Shear modulus, volume per atom, elastic constant C11 and transverse speed of sound for crystals of space group I-4

The following table gives shear modulus, volume per atom, elastic constant C11 and transverse speed of sound for 12 crystals of space group I-4. These are calculated values, obtained with UPET at the PET-OMat-S level.

\begin{tabular}{lrrrr}
\hline
crystal & shear modulus (GPa) & volume per atom (Å³) & C11 (GPa) & transverse speed of sound (km/s) \\
\hline
CdCuAgSiTe4 & 17 & 30.5 & 57 & 1.72 \\
Zn4HgTe5 & 19 & 30.9 & 62 & 1.80 \\
BaCaMo2O8 & 23 & 15.5 & 100 & 2.28 \\
InAg2BSe4 & 17 & 24.1 & 73 & 1.76 \\
Si4SnC5 & 155 & 11.5 & 362 & 6.06 \\
Ga2HgSe4 & 18 & 27.2 & 46 & 1.80 \\
MgZnCd2S4 & 22 & 23.8 & 74 & 2.36 \\
LiZnPO4 & 28 & 12.3 & 90 & 2.95 \\
Cd2GePbAs4 & 19 & 28.8 & 60 & 1.83 \\
Si4GeC5 & 173 & 10.8 & 395 & 6.79 \\
Si9C & 68 & 17.9 & 177 & 5.27 \\
Si4PbC5 & 144 & 11.8 & 339 & 5.18 \\
\hline
\end{tabular}

The shear modulus decreases steadily down the group: Si4GeC5 173 GPa, Si4SnC5 155 GPa, Si4PbC5 144 GPa. Crystals whose shear modulus is higher mostly show a higher transverse speed of sound as well. This does not hold for every pair. BaCaMo2O8 has the higher shear modulus (23 GPa against 22 GPa for MgZnCd2S4), yet its transverse speed of sound is lower: 2.28 km/s against 2.36 km/s.